Data set: change in volume per atom and substitution energy of zirconium-doped crystals that contain silicon

For each of 11 zirconium-doped crystals that contain silicon, the file records the change in volume per atom and substitution energy as calculated with r2SCAN using the unnamed code.

| crystal | crystal structure | defect | change in volume (%) | substitution energy (eV) |
|---|---|---|---|---|
| NiSi2 | fluorite | Zr-doped, cell of 24 atoms | 6.268 | 2.99 |
| YSi2 | I4_1/amd | Zr-doped, cell of 30 atoms | -1.298 | 1.03 |
| MoSi2 | P6_222 | Zr-doped, cell of 27 atoms | 2.406 | 0.32 |
| Y5Si3 | P6_3/mcm | Zr-doped, cell of 32 atoms | -1.346 | 0.32 |
| TiNbSi4 | F222 | Zr-doped, cell of 36 atoms | 1.445 | 0.18 |
| TiVSi4 | Amm2 | Zr-doped, cell of 36 atoms | 1.784 | 0.15 |
| Ti2NbSi2 | P4/mbm | Zr-doped, cell of 30 atoms | 1.427 | 0.01 |
| TiTaSi4 | Amm2 | Zr-doped, cell of 30 atoms | 1.929 | 0.00 |
| HfSi | Pnma | Zr-doped, cell of 32 atoms | 0.269 | -0.25 |
| HfTi3Si3Ge | Pm | Zr-doped, cell of 32 atoms | 1.165 | -0.29 |
| In2Si2O7 | C2/m | Zr-doped, cell of 44 atoms | 1.133 | -3.31 |

The largest change in volume per atom in the table belongs to Zr-doped NiSi2 (6.268 %), and the smallest to Zr-doped Y5Si3 (-1.346 %). There is no discernible trend connecting change in volume per atom with substitution energy in this set.